Below are 10 films with (110) faces with their net spin moment per atom, work function, mean nearest-neighbour distance and density of states near the Fermi level. All values were calculated with PBEsol using Quantum ESPRESSO 7.5.

```json
[
  {"crystal": "FeB(110)", "crystal structure": "I4_1/amd", "film": "6.2 Å", "net moment per atom (μB)": 0.72, "work function (eV)": 5.3, "mean nearest-neighbour distance (Å)": 1.9000, "DOS within 0.2 eV of the Fermi level (states/eV per atom)": 0.604},
  {"crystal": "Ti3Se2O4(110)", "crystal structure": "–", "film": "8 Å, Se at the surface", "net moment per atom (μB)": 0.10, "work function (eV)": 4.4, "mean nearest-neighbour distance (Å)": 1.9930, "DOS within 0.2 eV of the Fermi level (states/eV per atom)": 0.655},
  {"crystal": "MnBe2Co(110)", "crystal structure": "Heusler", "film": "3.7 Å", "net moment per atom (μB)": 1.02, "work function (eV)": 4.7, "mean nearest-neighbour distance (Å)": 2.2231, "DOS within 0.2 eV of the Fermi level (states/eV per atom)": 0.627},
  {"crystal": "FeNi2(110)", "crystal structure": "–", "film": "7 Å, Fe at the surface", "net moment per atom (μB)": 1.43, "work function (eV)": 4.0, "mean nearest-neighbour distance (Å)": 2.3911, "DOS within 0.2 eV of the Fermi level (states/eV per atom)": 1.391},
  {"crystal": "MnAlNi2(110)", "crystal structure": "Heusler", "film": "6.1 Å", "net moment per atom (μB)": 1.02, "work function (eV)": 4.8, "mean nearest-neighbour distance (Å)": 2.4267, "DOS within 0.2 eV of the Fermi level (states/eV per atom)": 0.620},
  {"crystal": "Co2Rh2Ru(110)", "crystal structure": "I4/mmm", "film": "5.6 Å", "net moment per atom (μB)": 0.76, "work function (eV)": 5.0, "mean nearest-neighbour distance (Å)": 2.4569, "DOS within 0.2 eV of the Fermi level (states/eV per atom)": 1.492},
  {"crystal": "MnNi2Sn(110)", "crystal structure": "Heusler", "film": "4.2 Å", "net moment per atom (μB)": 1.13, "work function (eV)": 4.5, "mean nearest-neighbour distance (Å)": 2.4792, "DOS within 0.2 eV of the Fermi level (states/eV per atom)": 0.721},
  {"crystal": "TaMn2Al(110)", "crystal structure": "Heusler", "film": "8.4 Å", "net moment per atom (μB)": 0.75, "work function (eV)": 4.7, "mean nearest-neighbour distance (Å)": 2.5253, "DOS within 0.2 eV of the Fermi level (states/eV per atom)": 0.922},
  {"crystal": "Fe2RuPb(110)", "crystal structure": "Heusler", "film": "6.5 Å", "net moment per atom (μB)": 1.61, "work function (eV)": 4.4, "mean nearest-neighbour distance (Å)": 2.6042, "DOS within 0.2 eV of the Fermi level (states/eV per atom)": 1.104},
  {"crystal": "MnPd(110)", "crystal structure": "CsCl type", "film": "13.0 Å", "net moment per atom (μB)": 2.23, "work function (eV)": 4.6, "mean nearest-neighbour distance (Å)": 2.6279, "DOS within 0.2 eV of the Fermi level (states/eV per atom)": 0.503}
]
```

As a tendency, a larger mean nearest-neighbour distance goes with a larger net spin moment per atom. For TaMn2Al(110) and FeNi2(110) the order is different: TaMn2Al(110) has the larger mean nearest-neighbour distance (2.5253 Å versus 2.3911 Å), while its net spin moment per atom (0.75 μB) is smaller than that of FeNi2(110) (1.43 μB). The largest net spin moment per atom belongs to MnPd(110) and the smallest net spin moment per atom to Ti3Se2O4(110).